The table collects HISS results from the unnamed code for the minimum direct gaps of 14 crystals that contain arsenic. The structures come from a prior relaxation with r2SCAN. The mean atomic mass is fixed by the formula and needs no calculation.

```
crystal      structure  mean atomic mass (u)  minimum direct gap (eV)
AlGaSbAs          P3m1                 73.35                    0.633
Ga4In3As7          R3m                 81.99                    0.844
BaZn2As2        I4/mmm                 83.59                    1.016
AlGa3Sb2As2       Cmm2                 78.69                    1.097
Ga3In2As2P3        R3m                 68.16                    1.314
GaB2As3           P3m1                 52.68                    1.632
Al3GaInAs5         R3m                 64.01                    1.637
Ga7As6P            R3m                 69.18                    1.893
BeGeAs2          I-42d                 57.87                    1.982
BeAl2SiAs4       I-42m                 48.84                    2.106
Al3InAs4          Amm2                 61.93                    2.203
Al3In2As2P3        R3m                 55.34                    2.226
Al2In2AsP3        Amm2                 56.43                    2.591
Ga6AsN5           P31m                 46.94                    2.776
```

- Of all crystals listed, Ga6AsN5 shows the largest minimum direct gap, at 2.776 eV, while AlGaSbAs shows the smallest, at 0.633 eV.
- The data show a broad trend in which the mean atomic mass is lower where the minimum direct gap is larger.
- Compared with GaB2As3, Al3InAs4 has a larger minimum direct gap (2.203 eV against 1.632 eV) but a higher mean atomic mass (61.93 u against 52.68 u), contrary to the trend.